### Crystals of space group I-4m2 that contain sulfur: elastic constant C13, elastic constant C11, longitudinal speed of sound and density

Values of elastic constant C13, elastic constant C11, longitudinal speed of sound and density for 13 crystals of space group I-4m2 that contain sulfur follow. They were calculated with PET-OMat-S in UPET 0.3.1. Some of these crystals exist only on paper, and calculations of this kind do not show which can be made.

| crystal | C13 (GPa) | C11 (GPa) | longitudinal speed of sound (km/s) | density (g/cm³) |
|---|---|---|---|---|
| KLiMnS2 | 12.8 | 70 | 4.097 | 2.489 |
| Hg5TeSe2S2 | 37.1 | 67 | 2.864 | 7.393 |
| Hg5TeS4 | 40.0 | 71 | 2.918 | 7.250 |
| Hg3SeS2 | 40.5 | 74 | 3.045 | 7.304 |
| Mg5TeS4 | 41.4 | 79 | 5.365 | 2.498 |
| CdHg4S5 | 42.5 | 78 | 3.284 | 6.660 |
| Cd3SeS2 | 43.6 | 78 | 3.861 | 4.859 |
| Zn5Te2S3 | 44.3 | 102 | 4.405 | 4.756 |
| Zn3SeS2 | 50.7 | 115 | 4.896 | 4.408 |
| Zn2HgS3 | 50.8 | 101 | 4.244 | 5.316 |
| Be2Cd3TeS4 | 51.2 | 87 | 4.296 | 4.508 |
| Be4CdSe3S2 | 51.7 | 135 | 5.561 | 4.106 |
| Ti4CS | 67.8 | 292 | 6.589 | 4.241 |

The density is highest for Hg5TeSe2S2 (7.393 g/cm³) and lowest for KLiMnS2 (2.489 g/cm³). As the longitudinal speed of sound rises, the density mostly falls. Zn3SeS2 is an exception: its longitudinal speed of sound is higher than that of KLiMnS2 (4.896 km/s against 4.097 km/s), yet its density is higher (4.408 g/cm³ against 2.489 g/cm³).